Maximum zone-centre phonon frequency without LO shift, volume per atom and minimum optical phonon frequency of crystals of two elements

We calculated the maximum zone-centre phonon frequency without LO shift, volume per atom and minimum optical phonon frequency of 13 crystals of two elements with MACE-MPA-0, using MACE 0.3.16, and collected the results in the table below.

```
crystal  structure  max. phonon at Γ, no LO shift (cm⁻¹)  volume per atom (Å³)  min. optical phonon at Γ (cm⁻¹)
LaC6      P6_3/mmc                                1174.3                 10.82                             45.3
NiAs     NiAs type                                 276.2                 14.62                             96.7
Nb2S5           C2                                 393.8                 27.01                             35.6
TaW7          Cmmm                                 201.1                 16.29                             47.2
Co11Rh        Pmm2                                 279.5                 11.26                             72.8
In3Ni2       P-3m1                                 191.1                 18.27                             97.1
NiGe          Pnma                                 251.3                 13.72                             96.0
Ba4Sb3       I-43d                                  98.3                 43.48                             17.4
ThP2        P4/nmm                                 286.5                 21.58                           -259.1
InAu2       I4/mmm                                 140.5                 19.98                             68.0
RhB      NiAs type                                 420.7                 10.25                            170.1
Sn6O         P-31c                                 111.9                 23.88                           -189.2
W2Mo         P-3m1                                 224.6                 15.93                            146.8
```

Of all entries, RhB has the highest minimum optical phonon frequency (170.1 cm⁻¹) and ThP2 the lowest minimum optical phonon frequency (-259.1 cm⁻¹). Ordering the crystals by rising minimum optical phonon frequency puts them roughly in order of falling volume per atom. The tendency does not hold for In3Ni2 and LaC6. With 97.1 cm⁻¹, In3Ni2 has a higher minimum optical phonon frequency than LaC6 (45.3 cm⁻¹), while its volume per atom, 18.27 Å³, is larger than that of LaC6 (10.82 Å³).

Some frequencies here may be negative. Those are imaginary, and they mean the structure does not hold in this form.